## Volume per atom and band gap across crystals that contain strontium

For 7 crystals that contain strontium we calculated the volume per atom and band gap with OFR2 in VASP, and the table collects those values.

| crystal | structure | volume per atom (Å³) | band gap (eV) |
|---|---|---|---|
| SrPb3 | Cu3Au type | 30.29 | 0.0 |
| SrO | rock salt | 16.95 | 3.3 |
| SrCN2 | R-3m | 16.94 | 3.1 |
| SrCaO2 | P4/mmm | 15.39 | 3.4 |
| KSrZr2O6 | P4/mmm | 14.32 | 0.0 |
| KSrNb2O6 | P4/mmm | 12.85 | 0.0 |
| Sr2VAlO6 | Fm-3m | 10.90 | 1.3 |

If you try to match volume per atom against band gap, nothing systematic comes out here.